Table of minimum direct gaps for crystals of space group I4/mmm

The workflow computed minimum direct gaps for 10 crystals of space group I4/mmm. It used SCAN as the method and VASP 6.6.1 as the program. The results are collected in the following table. The crystal structures were relaxed beforehand with PBE. The chemical formula alone gives the mean atomic mass. It is listed for reference, not as a calculated result.

\begin{tabular}{lrr}
\hline
crystal & mean atomic mass (u) & minimum direct gap (eV) \\
\hline
Ba3Zr2O7 & 58.87 & 3.789 \\
Li2PdH4 & 17.76 & 2.339 \\
Ta2O5 & 63.13 & 2.022 \\
Ba4PbO5 & 83.65 & 1.390 \\
Sc2InN3 & 41.13 & 0.979 \\
Sc2GaN3 & 33.61 & 0.922 \\
Sc2AlN3 & 26.49 & 0.814 \\
Sc4InN5 & 36.47 & 0.628 \\
Sc4GaN5 & 31.96 & 0.571 \\
Mg2Sn2PbS5 & 65.35 & 0.185 \\
\hline
\end{tabular}

In this table, the minimum direct gap and the mean atomic mass show no clear relation.